For 13 films with (100) faces, the band gap, electron affinity, surface energy and ionisation energy were calculated with PBEsol using GPAW 26.7.0. The results are collected in the following table.

```
crystal         crystal structure    film  band gap (eV)  electron affinity (eV)  surface energy (J/m²)  ionisation energy (eV)
TlS(100)                   I4/mcm  11.5 Å          0.864                    4.67                  0.190                   5.532
Pb4TeSe2S(100)             I4/mmm   6.2 Å          1.046                    3.22                  0.235                   4.267
WO3(100)                   P4/ncc  10.5 Å          1.437                    7.18                  0.861                   8.613
Mg2CdO3(100)                 C2/m  13.2 Å          1.702                    3.06                  0.699                   4.767
Rb2S3(100)                 Cmc2_1   3.7 Å          1.722                    2.84                  0.267                   4.557
LiGaS2(100)                Pmn2_1  17.1 Å          2.056                    3.93                  0.387                   5.990
RbLiSe(100)                P4/nmm  11.4 Å          2.059                    1.94                  0.384                   4.000
SiO2(100)                  C222_1  13.0 Å          2.124                    4.85                  1.695                   6.972
TaPO5(100)                 P4/nmm   6.5 Å          2.919                    5.10                  1.187                   8.018
ZrTiO4(100)                    C2   9.7 Å          3.057                    4.53                  0.971                   7.591
MgCdF4(100)                  Cmmm  13.9 Å          3.068                    5.18                  0.597                   8.243
ZrHfO4(100)                  Pmmn   7.1 Å          3.482                    2.36                  1.157                   5.840
YAlO3(100)                   Pnma  10.7 Å          3.583                    2.76                  1.613                   6.341
```

Crystals with a larger band gap tend to have a higher surface energy as well. Comparing RbLiSe(100) with WO3(100) gives a counterexample. The band gap is larger for RbLiSe(100) (2.059 eV against 1.437 eV), while the surface energy is lower (0.384 J/m² against 0.861 J/m²). Taking the 4 crystals that contain sulfur as a group gives a mean band gap of 1.422 eV, compared with 2.603 eV for the rest of the table.